# Crystals with the hcp structure: density of states near the Fermi level and Fermi velocity

In this section we look at 9 crystals with the hcp structure, whose density of states near the Fermi level and Fermi velocity were calculated with PBEsol+SOC in FLEUR MaX-R8.1 and are given in the table below. The starting point for these calculations was a set of structures already relaxed with PBEsol.

| crystal | DOS within 0.2 eV of the Fermi level (states/eV per atom) | mean Fermi velocity (×10⁵ m/s) |
|---|---|---|
| Lu | 1.6 | 2.96 |
| V | 1.7 | 3.30 |
| Zr | 1.0 | 3.31 |
| Hf | 0.8 | 3.39 |
| Nb | 1.4 | 4.84 |
| W | 0.9 | 4.88 |
| Ru | 0.8 | 6.98 |
| Os | 0.6 | 7.56 |
| Cd | 0.2 | 13.27 |

The density of states near the Fermi level is highest for V, where it reaches 1.7 states/eV per atom, and lowest for Cd, where it comes to 0.2 states/eV per atom. We can see a general tendency here: where the density of states near the Fermi level is higher, the Fermi velocity is mostly lower. W is one case that doesn't fit. Its density of states near the Fermi level of 0.9 states/eV per atom is higher than the 0.8 states/eV per atom of Hf. Its Fermi velocity of 4.88 ×10⁵ m/s is higher than the 3.39 ×10⁵ m/s of Hf.